Listed below are 6 point defects in crystals that contain zinc with their gap between filled and empty levels, outward shift of the neighbours and maximum shift of a host atom. All values were calculated with LDA, using the unnamed plane-wave code.

```
crystal      crystal structure                                               defect  gap between filled and empty levels (eV)  mean outward shift of neighbours (Å)  max. shift of a host atom (Å)
ZnBe5O6                     Cm           Be vacancy (site 5 of 5), cell of 35 atoms                                       0.0                                 0.244                            0.3
ScZnInO4                   R3m                         Sc vacancy, cell of 27 atoms                                       0.0                                 0.169                            0.4
Zn2CdHg2Te5                 Cm    Hg-on-Zn antisite (site 2 of 2), cell of 30 atoms                                       0.1                                 0.153                            0.2
ZnCd3Te4                 P-43m                  Cd-on-Zn antisite, cell of 32 atoms                                       0.7                                 0.147                            0.1
InGaZnO4                   R3m  O vacancy (next to 1 Ga and 3 In), cell of 27 atoms                                       0.5                                -0.015                            0.1
Zn3BeCd4Te8                 Pm           Zn vacancy (site 1 of 3), cell of 31 atoms                                       0.0                                -0.171                            0.4
```

Broadly, as the maximum shift of a host atom rises here, the gap between filled and empty levels falls.